For 18 single layers, the ionisation energy, band gap and electron affinity were calculated with VASP at the HSE06 level and are given in the table. Before the calculations, the structures were relaxed using r2SCAN.

| crystal | ionisation energy (eV) | band gap (eV) | electron affinity (eV) |
|---|---|---|---|
| HfTeS | 5.268 | 0.6 | 4.7 |
| Pt3Te4S2 | 5.034 | 0.9 | 4.2 |
| Bi2Sb4Te6Se3 | 5.518 | 1.0 | 4.5 |
| Bi2Sb2Te4SeS | 5.481 | 1.1 | 4.4 |
| GeSnSe2S2 | 6.488 | 1.2 | 5.3 |
| BiSbTe2S | 5.543 | 1.2 | 4.3 |
| Sc4Te3Se3 | 5.858 | 1.3 | 4.6 |
| MoTeSe | 5.387 | 1.6 | 3.7 |
| CrAsS4 | 6.808 | 1.7 | 5.2 |
| HfPtS4 | 6.635 | 1.7 | 4.9 |
| W3Se4S2 | 5.672 | 2.1 | 3.6 |
| PtSnSe2S2 | 6.665 | 2.1 | 4.6 |
| GaTe | 5.716 | 2.2 | 3.5 |
| CrPS4 | 6.644 | 2.4 | 4.3 |
| Pt2SnSe4S2 | 6.576 | 2.5 | 4.1 |
| Ga2SeS | 6.445 | 3.1 | 3.4 |
| CuF2 | 9.845 | 4.9 | 5.0 |
| CaMg2Cl6 | 9.198 | 7.1 | 2.1 |

CuF2 has the highest ionisation energy (9.845 eV) and Pt3Te4S2 the lowest (5.034 eV). The band gap and the ionisation energy tend to increase together: crystals with a larger band gap mostly have a higher ionisation energy. One exception is Ga2SeS. Its band gap is larger than that of CrAsS4 (3.1 eV against 1.7 eV), but its ionisation energy, 6.445 eV, is lower than that of CrAsS4, 6.808 eV. The same kind of exception occurs for W3Se4S2 and GeSnSe2S2. Although W3Se4S2 has the larger band gap of the two (2.1 eV against 1.2 eV), its ionisation energy is lower: 5.672 eV against 6.488 eV. The 8 crystals that contain tellurium have a mean ionisation energy of 5.476 eV. For the others, the mean is 7.098 eV.